For 10 crystals that contain manganese we calculated the mean nearest-neighbour distances with MACE-MPA-0, running MACE, and the results are summarised below. The mean atomic mass column is derived from the formula and is not a result of the runs.

\begin{tabular}{lrrr}
\hline
crystal & structure & mean atomic mass (u) & mean nearest-neighbour distance (Å) \\
\hline
Li2MnF6 & P-31c & 20.31 & 1.9034 \\
LiMnF3 & R-3c & 23.77 & 1.9376 \\
Y2MnCrO6 & P-6m2 & 38.07 & 2.0250 \\
Mn3S4 & Fd-3m & 41.86 & 2.3232 \\
Mn2CdSnO6 & R3 & 43.70 & 2.0140 \\
MnCoTeC & Pmn2\_1 & 63.37 & 2.0852 \\
MnNi6Pt & Fm-3m & 75.27 & 2.5618 \\
LaMnFeGe2 & I-4m2 & 78.99 & 2.5853 \\
MnCoSb4 & P2/m & 100.15 & 2.5663 \\
MnAgPtGe & F-43m & 107.63 & 2.7532 \\
\hline
\end{tabular}

Crystals with a higher mean atomic mass tend to have a larger mean nearest-neighbour distance as well. The tendency does not hold for Mn2CdSnO6 against Y2MnCrO6: the mean atomic mass is higher for Mn2CdSnO6 (43.70 u against 38.07 u), whereas its mean nearest-neighbour distance is smaller (2.0140 Å against 2.0250 Å). At the top end, MnAgPtGe reaches a mean nearest-neighbour distance of 2.7532 Å, and at the bottom end Li2MnF6 has 1.9034 Å.